**Crystals that contain calcium, calculated density, formation energy, effective hole mass and band gap**

The table lists density, formation energy, effective hole mass and band gap for 16 crystals that contain calcium, calculated with PBEsol in VASP.

| crystal | structure | density (g/cm³) | formation energy (eV/atom) | hole mass (mₑ) | band gap (eV) |
|---|---|---|---|---|---|
| CaAl2S4 | spinel | 2.5 | -1.29 | 1.76 | 2.398 |
| Ca6AsPN2 | P4/mmm | 3.0 | -1.13 | 0.21 | 0.653 |
| CaAl2C2 | P-3m1 | 3.1 | -0.26 | 0.47 | 0.748 |
| SrCaC2O6 | R-3 | 3.1 | -2.35 | 2.51 | 4.940 |
| CaMgSi2O6 | C2/c | 3.3 | -3.04 | 2.07 | 5.041 |
| Ca3AsN | Pnma | 3.3 | -1.17 | 0.25 | 0.801 |
| Ca4SbPO | I4mm | 3.3 | -1.70 | 0.33 | 1.065 |
| Ca2Mg4Se3S3 | P2/c | 3.5 | -1.60 | 0.45 | 2.298 |
| Cs2CaV4O12 | P4/mmm | 3.5 | -2.55 | 2.64 | 2.447 |
| NaCaI3 | Pnma | 3.8 | -1.62 | 1.04 | 3.447 |
| CaSiAs2 | I-42d | 3.9 | -0.56 | 0.25 | 0.660 |
| CaSnS2 | R-3m | 3.9 | -1.28 | 0.29 | 1.112 |
| Ca2SiGeN4 | I-4 | 3.9 | -1.09 | 0.97 | 3.665 |
| BaCa2Sb2 | P-3m1 | 4.1 | -1.06 | 0.49 | 1.091 |
| Ca2Ta2O7 | Fd-3m | 6.5 | -3.13 | 1.55 | 2.355 |
| Ca2Pb2BiSbS | I4mm | 6.5 | -0.64 | 0.38 | 0.615 |

The effective hole mass is largest for Cs2CaV4O12, at 2.64 mₑ, and smallest for Ca6AsPN2, at 0.21 mₑ. Where the band gap is larger, the effective hole mass is usually larger too. An exception: CaSnS2 has a larger band gap than CaAl2C2 (1.112 eV against 0.748 eV), while its effective hole mass is smaller (0.29 mₑ against 0.47 mₑ). Among the 5 crystals that contain oxygen, the mean effective hole mass is 1.82 mₑ. Among the others it is 0.60 mₑ.